Here are the density and volume per atom of 15 crystals of space group Cm, as obtained from GFN1-xTB calculations with tblite 0.8.0. The calculations do not produce the mean atomic mass. It is taken from the formula.

| crystal | density (g/cm³) | volume per atom (Å³) | mean atomic mass (u) |
|---|---|---|---|
| SiC | 2.97 | 11.22 | 20.05 |
| Si7SnC8 | 3.71 | 11.50 | 25.71 |
| AlB5AsN5 | 2.66 | 11.74 | 18.83 |
| Al5GaAs3P2N | 3.48 | 20.08 | 42.11 |
| Si10SnC | 2.80 | 20.35 | 34.30 |
| Al6GaP7 | 2.46 | 21.59 | 32.03 |
| Al5GaSbP5 | 3.02 | 22.08 | 40.11 |
| Al2Ga2InP5 | 3.41 | 22.56 | 46.31 |
| Si9Ge5 | 3.20 | 22.81 | 43.99 |
| Al2Ga6As7P | 4.60 | 23.20 | 64.23 |
| Si3Ge5Sn2 | 4.58 | 24.82 | 68.48 |
| Ge9Sn | 5.13 | 24.99 | 77.24 |
| Si5Ge3Sn4 | 4.28 | 26.92 | 69.43 |
| Si2Ge3Sn5 | 5.16 | 27.93 | 86.76 |
| SiGe3Sn4 | 5.34 | 28.02 | 90.10 |

The extremes of the volume per atom are SiGe3Sn4 at 28.02 Å³ and SiC at 11.22 Å³. There is a tendency for the mean atomic mass to be higher where the volume per atom is larger. An exception to this is Al6GaP7 compared with Al5GaAs3P2N. Its volume per atom is larger (21.59 Å³ against 20.08 Å³), and still its mean atomic mass (32.03 u) is lower than that of Al5GaAs3P2N (42.11 u). For the 3 crystals that contain carbon, the mean volume per atom comes to 14.36 Å³, compared with 23.06 Å³ for all other entries. Calculations of this kind do not show whether all of these crystals can be made, and some of them exist only on paper.